The table below lists 14 crystals that contain germanium with their volume per atom, bulk modulus, minimum direct gap and Debye temperature, all calculated with PBE in GPAW 26.7.0.

| crystal | volume per atom (Å³) | bulk modulus (GPa) | minimum direct gap (eV) | elastic Debye temperature (K) |
|---|---|---|---|---|
| SiGeO4 (I-4m2) | 9.917 | 200.2 | 3.7 | 753.91 |
| HfGeO4 (I-4m2) | 12.738 | 176.0 | 3.0 | 422.37 |
| ZrGeO4 (I-4m2) | 12.749 | 169.8 | 3.1 | 480.61 |
| GeSnO4 (I-4m2) | 12.491 | 153.8 | 1.6 | 477.78 |
| SrMoGeO6 (P312) | 13.801 | 96.4 | 2.0 | 399.32 |
| Si7Ge (P-4m2) | 20.894 | 85.4 | 0.7 | 568.45 |
| Si6GeSn (R3m) | 22.533 | 75.4 | 0.3 | 460.22 |
| SiGe3 (P-4m2) | 22.979 | 67.8 | 0.4 | 390.80 |
| Ge3TeS2 (P-3m1) | 22.182 | 58.4 | 0.2 | 345.31 |
| Mg2Ge (antifluorite) | 22.063 | 50.2 | 1.0 | 432.29 |
| GeSnS2 (Cm) | 23.177 | 35.1 | 0.3 | 254.88 |
| Ca2Ge (antifluorite) | 31.328 | 34.9 | 0.6 | 309.57 |
| Ge2SnTeSe2 (P3m1) | 26.579 | 33.4 | 0.4 | 214.43 |
| RbGeBr3 (cubic perovskite) | 34.454 | 23.1 | 0.6 | 179.86 |

There is a general tendency for the Debye temperature to be higher in crystals whose bulk modulus is higher. Not every pair follows this. Although HfGeO4 has a higher bulk modulus than Si7Ge (176.0 GPa against 85.4 GPa), its Debye temperature is lower (422.37 K against 568.45 K).

The 4 crystals that contain silicon have a mean Debye temperature of 543.35 K, while the others have a mean of 351.64 K. The Debye temperature ranges from 179.86 K for RbGeBr3 up to 753.91 K for SiGeO4.

The volumes here come from PBE, which usually gives slightly larger values than measurement and hence slightly lower densities.